Outward shift of the neighbours and maximum gap near the Fermi level in point defects in crystals that contain silicon

Using PBE as implemented in Quantum ESPRESSO, the outward shift of the neighbours and maximum gap near the Fermi level were computed for 7 point defects in crystals that contain silicon. The table summarizes these values.

| crystal | crystal structure | defect | mean outward shift of neighbours (Å) | max. gap near the Fermi level (eV) |
|---|---|---|---|---|
| In2Si2O7 | C2/m | O vacancy (site 2 of 3), cell of 32 atoms | −0.34 | 2.33 |
| MgSiO3 | R32 | O vacancy (next to 2 Mg and 2 Si), cell of 39 atoms | −0.09 | 2.77 |
| SiGeO4 | Cmmm | Si-on-Ge antisite, cell of 24 atoms | −0.07 | 2.81 |
| Si3N4 | P31c | N vacancy (site 1 of 4), cell of 27 atoms | −0.05 | 1.45 |
| Si3Ge3N8 | R-3m | N vacancy (next to 3 Ge and 1 Si), cell of 27 atoms | 0.00 | 0.97 |
| Si5GeN8 | I-4 | Ge-on-Si antisite (site 1 of 2), cell of 28 atoms | 0.09 | 3.54 |
| TiSiO4 | Cmmm | O vacancy (next to 2 Si and 1 Ti), cell of 23 atoms | 0.29 | 1.50 |

No clear connection between the outward shift of the neighbours and the maximum gap near the Fermi level can be seen among these crystals. The values of outward shift of the neighbours span the interval between the O vacancy in In2Si2O7, at −0.34 Å, and the O vacancy in TiSiO4, at 0.29 Å.